# Computed values: formation energy and lattice parameter a of crystals with the rock-salt structure

The table covers 7 crystals with the rock-salt structure. Its columns give the formation energy and lattice parameter a, computed with PET-OMAD-S in UPET.

| crystal | formation energy (eV/atom) | a (Å) |
|---|---|---|
| WC | 0.220 | 4.349 |
| ZnSe | -0.416 | 5.271 |
| SiPb | 0.489 | 5.775 |
| ScTe | -1.192 | 5.794 |
| SrS | -2.208 | 5.970 |
| YTe | -1.402 | 6.069 |
| LaTe | -1.420 | 6.390 |

LaTe has the largest lattice parameter a in the table, at 6.390 Å. WC has the smallest lattice parameter a, at 4.349 Å. Compare the formation energy with the lattice parameter a. In most cases the crystal whose formation energy is higher has the smaller lattice parameter a. SiPb and WC break the pattern. With 0.489 eV/atom against 0.220 eV/atom, SiPb has the higher formation energy. Its lattice parameter a of 5.775 Å is larger than the 4.349 Å of WC. Down one group of the periodic table the lattice parameter a climbs step by step: ScTe 5.794 Å, YTe 6.069 Å, LaTe 6.390 Å. The mean lattice parameter a is 6.084 Å for the 3 crystals that contain tellurium, and 5.341 Å for the rest.